**Films that contain sulfur: electron affinity and band gap**

The table lists the electron affinity and band gap of 12 films that contain sulfur. All values were calculated with LDA in VASP 6.6.1. A separate relaxation with r2SCAN gave the crystal structures used here.

```
crystal         crystal structure    film  electron affinity (eV)  band gap (eV)
InAgS2(010)                Pna2_1  16.3 Å                   5.152            0.8
Lu2S3(0001)                  R-3c   6.0 Å                   3.192            1.7
Hg2TeS(11-20)                 R3m   6.6 Å                   4.756            0.7
Zn3Se2S(100)               Cmc2_1  17.6 Å                   4.255            1.7
KCSN(010)                    Pbcm   9.9 Å                   2.069            4.1
InCdSbS(11-20)                R3m   8.8 Å                   4.264            1.1
Mg4Se3S(11-20)              P-6m2  11.1 Å                   3.512            2.0
Ag2S3(100)                   Fdd2  15.0 Å                   4.674            0.8
KBiS2(11-20)                 R-3m   6.1 Å                   3.711            0.8
Zn2TeS(11-20)                 R3m   8.1 Å                   3.959            1.7
ZrS2(100)                  Pca2_1   6.4 Å                   3.506            1.2
ZnS(110)              zinc blende   3.9 Å                   3.564            2.7
```

Of all crystals here, InAgS2(010) has the largest electron affinity, with 5.152 eV. At the other end is KCSN(010), with 2.069 eV. The band gap and the electron affinity tend to move in opposite directions. A larger band gap usually goes with a smaller electron affinity. An exception is ZnS(110). Its band gap of 2.7 eV is larger than the 1.7 eV of Lu2S3(0001). Its electron affinity of 3.564 eV is larger than the 3.192 eV of Lu2S3(0001).